Table of gap between filled and empty levels, outward shift of the neighbours and maximum shift of a host atom for point defects in crystals that contain oxygen

Below are 10 point defects in crystals that contain oxygen with their gap between filled and empty levels, outward shift of the neighbours and maximum shift of a host atom, each calculated with PBE using VASP 6.6.1.

| crystal | crystal structure | defect | gap between filled and empty levels (eV) | mean outward shift of neighbours (Å) | max. shift of a host atom (Å) |
|---|---|---|---|---|---|
| Sr2CaO3 | P-3m1 | O vacancy (next to 6 Sr), −2.4% biaxial strain in the (0001) plane, cell of 23 atoms | 0.244 | 0.04 | 0.042 |
| ZnIn2O4 | spinel | Zn-on-In antisite, cell of 28 atoms | 0.000 | -0.05 | 0.081 |
| Li2CuO2 | Immm | Li-on-Cu antisite, cell of 25 atoms | 0.000 | 0.04 | 0.084 |
| HfTi3O8 | P-4m2 | Hf-on-Ti antisite (site 2 of 2), cell of 48 atoms | 2.181 | 0.08 | 0.104 |
| HfGeO4 | I4_1/a | Hf-on-Ge antisite, cell of 24 atoms | 4.229 | 0.17 | 0.177 |
| Bi2S2O | – | O vacancy, sheet, cell of 19 atoms | 0.025 | 0.01 | 0.264 |
| Al2GaInO6 | Cm | O vacancy (next to 2 Al and 1 Ga), cell of 29 atoms | 2.022 | -0.02 | 0.428 |
| Cd3SiO5 | P4/nmm | O vacancy (1-fold site), cell of 35 atoms | 1.164 | -0.49 | 0.493 |
| HfGeSn2O8 | Cmm2 | O vacancy (site 3 of 4), cell of 23 atoms | 1.944 | -0.15 | 0.649 |
| MgZnH4O4 | – | O vacancy (2-fold site), sheet, cell of 19 atoms | 2.482 | -0.98 | 1.020 |

As a rule, the maximum shift of a host atom is smaller where the outward shift of the neighbours is larger, with some exceptions. Compared with the Zn-on-In antisite in ZnIn2O4, the Hf-on-Ge antisite in HfGeO4 has a larger outward shift of the neighbours (0.17 Å against -0.05 Å) and still a maximum shift of a host atom that is larger (0.177 Å against 0.081 Å). At 1.020 Å, the maximum shift of a host atom of the O vacancy in MgZnH4O4 is the largest in the table. The smallest maximum shift of a host atom belongs to the O vacancy in Sr2CaO3, with 0.042 Å.